Minimum direct gap and electron affinity of films with (100) faces

We calculated minimum direct gap and electron affinity for 12 films with (100) faces. All values come from HSE06@PBE calculations carried out in GPAW 26.7.0. Structural relaxation was carried out in advance with PBEsol, and the values were calculated for those structures.

```
crystal        crystal structure             film  minimum direct gap (eV)  electron affinity (eV)
Ga2InP3(100)               I-4m2            5.9 Å                      1.5                    4.69
GaInN2(100)               Pmn2_1            6.7 Å                      2.0                    4.36
GeO2(100)               P4_12_12            7.4 Å                      4.6                    4.33
AlIn2N3(100)              Cmc2_1           10.2 Å                      1.9                    4.12
Bi2Se3(100)                 Pnma           11.7 Å                      1.6                    4.09
ZnCl2(100)                Pna2_1            9.6 Å                      4.8                    3.43
Ta2O5(100)                  Pmmn            7.7 Å                      5.2                    3.18
ZrHfO4(100)                 P2_1           10.1 Å                      5.3                    3.06
HfSiO4(100)               P4/nbm           10.1 Å                      6.0                    2.86
Na2MgCl4(100)               Pbam            6.9 Å                      5.3                    2.65
Si3Ge(100)                Pmn2_1  3.9 Å, H-capped                      2.8                    2.61
ZrO2(100)               P4_2/nmc            7.2 Å                      5.4                    1.68
```

On the whole, electron affinity and minimum direct gap move in opposite directions here: where the electron affinity is larger, the minimum direct gap is mostly smaller. The comparison of Ta2O5(100) with Si3Ge(100) runs against the tendency: the electron affinity of Ta2O5(100) is larger (3.18 eV against 2.61 eV), whereas its minimum direct gap is larger (5.2 eV against 2.8 eV). Likewise, GaInN2(100) has the larger electron affinity when set against Bi2Se3(100), at 4.36 eV versus 4.09 eV, while its minimum direct gap, at 2.0 eV, is larger than the 1.6 eV of Bi2Se3(100). Of the crystals in the table, 3 contain indium. Their mean electron affinity is 4.39 eV, against 3.10 eV for the others. Although the electron affinity of Na2MgCl4(100) (2.65 eV) is close to that of Si3Ge(100) (2.61 eV), the two differ noticeably in minimum direct gap, with 5.3 eV against 2.8 eV. In electron affinity, the table spans from ZrO2(100), at 1.68 eV, up to Ga2InP3(100), at 4.69 eV.